For 12 bismuth-doped crystals that contain titanium I computed the substitution energy, change in volume per atom and density of states near the Fermi level with PBEsol in the unnamed code. The table gives the results.

| crystal | crystal structure | defect | substitution energy (eV) | change in volume (%) | DOS within 0.4 eV of the Fermi level (states/eV per atom) |
|---|---|---|---|---|---|
| TiTaCN | R3m | Bi-doped, cell of 52 atoms | 8.6 | 2.537 | 0.324 |
| HfTi3N4 | Cmmm | Bi-doped, cell of 32 atoms | 8.5 | 4.418 | 0.413 |
| HfTi3CN3 | R3m | Bi-doped, cell of 32 atoms | 8.1 | 2.797 | 0.344 |
| HfTi4N4 | I4/m | Bi-doped, cell of 36 atoms | 8.0 | 3.472 | 0.460 |
| Zr2Ti3N5 | R-3m | Bi-doped, cell of 40 atoms | 8.0 | 1.958 | 0.379 |
| TiNb2N3 | Cmcm | Bi-doped, cell of 24 atoms | 7.8 | 4.939 | 0.345 |
| Ti3MoCN3 | Amm2 | Bi-doped, cell of 32 atoms | 5.8 | 4.124 | 0.344 |
| TiV3O8 | C2/m | Bi-doped, cell of 36 atoms | 4.7 | 5.407 | 0.402 |
| ZrTiPd2Si4 | Pm | Bi-doped, cell of 32 atoms | 1.9 | 3.120 | 0.393 |
| Zr3Ti3SiGe2 | P-62m | Bi-doped, cell of 54 atoms | 1.3 | 1.085 | 0.705 |
| Ti5Sn3 | P6_3/mcm | Bi-doped, cell of 32 atoms | 0.6 | 0.538 | 0.950 |
| Ti | P6/mmm | Bi-doped, cell of 36 atoms | 0.2 | 1.550 | 1.197 |

Bi-doped TiTaCN has the highest substitution energy in the table (8.6 eV), and Bi-doped Ti has the lowest substitution energy (0.2 eV). As a tendency, the crystals whose substitution energy is higher have a lower density of states near the Fermi level.

Bi-doped HfTi3N4 and Bi-doped Ti3MoCN3 go against this. Bi-doped HfTi3N4 has the higher substitution energy of the two (8.5 eV against 5.8 eV), but its density of states near the Fermi level of 0.413 states/eV per atom is higher than the 0.344 states/eV per atom of Bi-doped Ti3MoCN3. Bi-doped HfTi4N4 likewise does not follow the tendency when compared with Bi-doped ZrTiPd2Si4. Its substitution energy is higher (8.0 eV versus 1.9 eV), but its density of states near the Fermi level is higher (0.460 states/eV per atom versus 0.393 states/eV per atom). Split by whether they contain nitrogen, the crystals give mean substitution energies of 7.8 eV (the 7 that do) and 1.7 eV (the rest). I treat the defects as neutral and give their energies for exchange of atoms with the pure elements.